# Computed degree of spin polarisation near the Fermi level, density of states near the Fermi level and maximum atomic spin moment for crystals that contain oxygen

The following table contains calculated degree of spin polarisation near the Fermi level, density of states near the Fermi level and maximum atomic spin moment for 9 crystals that contain oxygen. The calculations were done with vdW-DF-C09 in SIESTA 5.4.2. Before these calculations, I relaxed all structures with r2SCAN. The mean atomic mass in the table is not a result of the calculations but follows directly from the chemical formula.

```
crystal             mean atomic mass (u)  degree of spin polarisation (%)  DOS within 0.2 eV of the Fermi level (states/eV per atom)  max. spin moment of an atom (μB)
Ba2ZrRuO6 (P4/mmm)                  56.3                             7.18                                                       0.43                              0.75
SrMgZrVO6 (F-43m)                   35.0                            85.88                                                       0.28                              0.84
BaSrZrVO6 (F-43m)                   46.3                            90.50                                                       0.33                              0.88
VO2 (P4_2/mnm)                      27.6                            92.27                                                       0.51                              1.00
SrRuO3 (I4/mcm)                     47.3                            15.61                                                       0.59                              1.01
KRu2BiO6 (Imm2)                     54.6                            18.07                                                       0.61                              1.01
SrCaRu2O6 (Imm2)                    42.6                            17.76                                                       0.59                              1.17
CrO2 (P4_2/mnm)                     28.0                           100.00                                                       0.25                              2.01
Mn4C3O (R-3m)                       34.0                            18.50                                                       0.72                              2.71
```

In this set, the degree of spin polarisation near the Fermi level is highest for CrO2 and lowest for Ba2ZrRuO6. Crystals with a higher degree of spin polarisation near the Fermi level tend to have a lower mean atomic mass, although the trend is not without exceptions.

This does not hold for BaSrZrVO6 and Mn4C3O. Although the degree of spin polarisation near the Fermi level of BaSrZrVO6 is higher (90.50 % compared with 18.50 %), its mean atomic mass of 46.3 u is higher than the 34.0 u of Mn4C3O. The degree of spin polarisation near the Fermi level of KRu2BiO6 (18.07 %) is close to that of SrCaRu2O6 (17.76 %), whereas the mean atomic mass is 54.6 u for KRu2BiO6 and 42.6 u for SrCaRu2O6. These calculations do not show whether all of these crystals can be made. Some of them exist only on paper.